## Mean nearest-neighbour distance, formation energy and density for a set of crystals of space group Cm that contain germanium

For 6 crystals of space group Cm that contain germanium, we calculated the mean nearest-neighbour distance, formation energy and density with PBEsol, using GPAW 26.7.0. The results are collected in the table below.

| crystal | mean nearest-neighbour distance (Å) | formation energy (eV/atom) | density (g/cm³) |
|---|---|---|---|
| Si4GeSnPbC5 | 1.9819 | 0.421 | 5.7 |
| Si3Ge5Sn2 | 2.4525 | 0.058 | 4.7 |
| Pd6Pt2SiGe7 | 2.4732 | -0.537 | 10.3 |
| Cu2GeTe3 | 2.5397 | -0.029 | 6.1 |
| WMoSi3Ge | 2.6005 | -0.413 | 8.8 |
| Zr2SiGe3 | 2.6384 | -0.712 | 6.8 |

At the top of the range in mean nearest-neighbour distance sits Zr2SiGe3 with 2.6384 Å, and at the bottom Si4GeSnPbC5 with 1.9819 Å. In most cases, the crystal with the higher formation energy has the smaller mean nearest-neighbour distance. An example that does not fit is Cu2GeTe3, whose formation energy (-0.029 eV/atom) is higher than that of Pd6Pt2SiGe7 (-0.537 eV/atom), although its mean nearest-neighbour distance (2.5397 Å) is larger than that of Pd6Pt2SiGe7 (2.4732 Å).